Survey of surface energy, ionisation energy and minimum direct gap in films that contain tin

Here are 7 films that contain tin with their surface energy, ionisation energy and minimum direct gap. Every value was computed with PBEsol, and the runs were done in GPAW 26.7.0 with local orbitals.

| crystal | crystal structure | film | surface energy (J/m²) | ionisation energy (eV) | minimum direct gap (eV) |
|---|---|---|---|---|---|
| Sn2PbO3(010) | P2_1/m | 3.9 Å | 0.594 | 4.86 | 1.607 |
| Sn2SbBr(11-20) | P-6m2 | 4.3 Å | 0.378 | 4.34 | 0.300 |
| GeSnSeS(11-20) | R3m | 4.0 Å | 0.319 | 4.76 | 1.428 |
| Sn2SeS(11-20) | R-3m | 8.3 Å | 0.379 | 4.45 | 0.800 |
| SnSiO4(010) | Pc | 16.0 Å | 0.686 | 8.08 | 2.832 |
| SnTe(001) | rock salt | 6.3 Å | 0.254 | 3.89 | 0.518 |
| SiSnC(11-20) | P3m1 | 3.6 Å | 1.283 | 5.03 | 1.234 |

The surface energy and the ionisation energy follow each other fairly well. A higher surface energy usually means a higher ionisation energy. Not every crystal fits, though. Sn2SbBr(11-20) has a surface energy of 0.378 J/m² against 0.319 J/m² for GeSnSeS(11-20), but its ionisation energy, at 4.34 eV, is lower than the 4.76 eV of GeSnSeS(11-20). Among these crystals, SiSnC(11-20) has the highest surface energy, at 1.283 J/m², while SnTe(001) has the lowest surface energy, at 0.254 J/m².